## A table of crystals of space group I-4 that contain sulfur with their density and lattice parameter c

Let us work through a set of 7 crystals of space group I-4 that contain sulfur. Their density and lattice parameter c were calculated with SIESTA at the AM05 level and are listed below. The mean atomic mass is not a result of the calculations. It follows directly from the chemical formula.

```
crystal     density (g/cm³)  mean atomic mass (u)   c (Å)
Na2AlGaS4              2.45                  33.9   9.048
ZrHfTiSiS8             4.45                  50.2  12.761
Ga2CdS4                3.98                  54.3  10.302
Cu2ZnSnS4              4.59                  54.9  10.851
AlGaAg2S4              4.31                  55.1  10.456
In2CuAgS4              4.81                  66.2  11.408
AlGaAu2S4              6.11                  77.4  10.634
```

- Reading down the lattice parameter c column, ZrHfTiSiS8 has the largest value at 12.761 Å, and Na2AlGaS4 has the smallest at 9.048 Å.
- Now compare lattice parameter c with density. On the whole, the crystals with a larger lattice parameter c are also the ones whose density is higher.
- An exception appears with ZrHfTiSiS8 and AlGaAu2S4. Although ZrHfTiSiS8 has the larger lattice parameter c (12.761 Å against 10.634 Å), its density of 4.45 g/cm³ is lower than the 6.11 g/cm³ of AlGaAu2S4.
- If we pick out the 4 crystals that contain gallium, their mean lattice parameter c is 10.110 Å, compared with 11.673 Å for the remaining ones.